We calculated density, band gap, effective hole mass and mean nearest-neighbour distance for 9 crystals that contain zirconium. All values come from PBE calculations carried out in the unnamed plane-wave code.

```
crystal            density (g/cm³)  band gap (eV)  hole mass (mₑ)  mean nearest-neighbour distance (Å)
ZrAg2PbTe4 (Cmm2)              5.7           1.04           0.386                                 2.84
Ba3Zr2S7 (I4/mmm)              4.2           0.51           0.818                                 2.70
ZrS2 (Pca2_1)                  4.2           0.98           0.421                                 2.54
BaSrZrHfO6 (P2/m)              6.7           3.37           1.280                                 2.23
Zr2HfO6 (P-3m1)                7.6           3.39           0.718                                 2.21
ZrTiO4 (P4/mmm)                5.5           1.37           0.606                                 2.14
KZr2BiO6 (C2/m)                4.7           3.02           0.718                                 2.11
ZrHfTi2O8 (Pmmm)               5.8           1.87           2.453                                 2.02
ZrGeSn2O8 (I-4)                6.5           1.90           3.156                                 1.95
```

There is a general tendency for a higher density to go with a larger band gap. The tendency does not hold for ZrAg2PbTe4 and KZr2BiO6. Although the density of ZrAg2PbTe4 is higher (5.7 g/cm³ compared with 4.7 g/cm³), its band gap of 1.04 eV is smaller than the 3.02 eV of KZr2BiO6.

Because PBE usually gives slightly larger volumes than measured, the densities it yields are usually slightly too low.